Here are 6 films with (11-20) faces, each with its electron affinity, minimum direct gap and ionisation energy as calculated by revPBE. The calculations were run in SIESTA. Before these calculations, each structure was relaxed with another method, PBE.

| crystal | crystal structure | film | electron affinity (eV) | minimum direct gap (eV) | ionisation energy (eV) |
|---|---|---|---|---|---|
| SiGe3(11-20) | P3m1 | 12.0 Å, H-capped | 3.282 | 1.1 | 4.357 |
| Li2WGeO6(11-20) | R-3 | 7.6 Å | 5.161 | 1.9 | 7.083 |
| YScInN3(11-20) | P3m1 | 5.0 Å | 2.617 | 0.5 | 3.096 |
| CsRbI2(11-20) | R-3m | 5.4 Å | 0.665 | 4.3 | 4.995 |
| AlGaIn2Sb4(11-20) | R3m | 9.1 Å | 3.542 | 1.0 | 4.457 |
| Al2Ga3P5(11-20) | R3m | 5.8 Å | 4.770 | 0.6 | 5.333 |

The ionisation energy and the electron affinity are broadly linked, in that crystals with a higher ionisation energy mostly show a larger electron affinity. The tendency does not hold everywhere. Compared with SiGe3(11-20), CsRbI2(11-20) has a higher ionisation energy (4.995 eV against 4.357 eV) but a smaller electron affinity (0.665 eV against 3.282 eV).